## A table of band gap, density and lattice parameter a for crystals of space group I-42d

This table summarizes band gap, density and lattice parameter a of 10 crystals of space group I-42d, as computed at the optB88-vdW level with SIESTA.

```
crystal  band gap (eV)  density (g/cm³)  a (Å)
MgCdTe2            1.5             4.62   6.55
ZnSiP2             1.4             3.27   5.46
AgGaS2             0.9             4.45   5.83
Ge2SnN4            0.7             5.90   7.16
CdGeP2             0.4             4.34   5.84
InAgS2             0.3             4.72   5.93
GaCuSe2            0.0             5.20   5.72
CdPbP2             0.0             5.59   6.10
CuSiP2             0.0             3.43   5.35
ZnSnSb2            0.0             5.44   6.38
```

- Lattice parameters a range from 5.35 Å for CuSiP2 to 7.16 Å for Ge2SnN4.
- The data show a tendency for density to be higher where lattice parameter a is larger.
- Compared with GaCuSe2, MgCdTe2 has a larger lattice parameter a (6.55 Å versus 5.72 Å) and yet a lower density (4.62 g/cm³ versus 5.20 g/cm³).
- On average, lattice parameter a is 5.69 Å for the 4 crystals that contain phosphorus and 6.26 Å for the rest.